Calculated minimum optical phonon frequency and maximum zone-centre phonon frequency without LO shift for 18 crystals that contain zinc follow. Method: PET-OMat-S, program: UPET.

| crystal | structure | min. optical phonon at Γ (cm⁻¹) | max. phonon at Γ, no LO shift (cm⁻¹) |
|---|---|---|---|
| TiZn3 | Fm-3m | 149 | 227 |
| Zn4Si2GeSnN8 | P1 | 117 | 822 |
| ZnSnO3 | R-3 | 105 | 583 |
| Mn3Zn2In | P4/mmm | 85 | 225 |
| ZnCdCo2O4 | Cm | 59 | 510 |
| Zn3Cu3P4 | P-43m | 57 | 327 |
| Ba4MgZnAs4 | I222 | 55 | 263 |
| ZnAlSbSe | R3m | 51 | 338 |
| Zn3CdO4 | P3m1 | 50 | 542 |
| Zn2PbSeS2 | I-4m2 | 40 | 276 |
| MgZn4Te4Se | Imm2 | 37 | 292 |
| ZnCdTe2 | R3m | 33 | 164 |
| ZnPbS2 | R3m | 33 | 293 |
| ZnSnSeS | P3m1 | 31 | 276 |
| ZnAsS | Pnma | 31 | 298 |
| Mg3ZnS4 | Pm-3m | 22 | 301 |
| Zn3InAs2P | P-6m2 | -28 | 335 |
| Zn2Pb3Se2S3 | R3m | -37 | 260 |

The table gives no clear connection between maximum zone-centre phonon frequency without LO shift and minimum optical phonon frequency. ZnAlSbSe (338 cm⁻¹) and Zn3InAs2P (335 cm⁻¹) are close in maximum zone-centre phonon frequency without LO shift, yet their minimum optical phonon frequency is 51 cm⁻¹ and -28 cm⁻¹. Averaged over the 3 crystals that contain lead, minimum optical phonon frequency is 12 cm⁻¹. Over the remaining crystals it is 57 cm⁻¹. Minimum optical phonon frequency is highest for TiZn3, at 149 cm⁻¹, and lowest for Zn2Pb3Se2S3, at -37 cm⁻¹.

A minus sign in the phonon frequency column denotes an imaginary frequency, which indicates that the structure is not stable in its current form.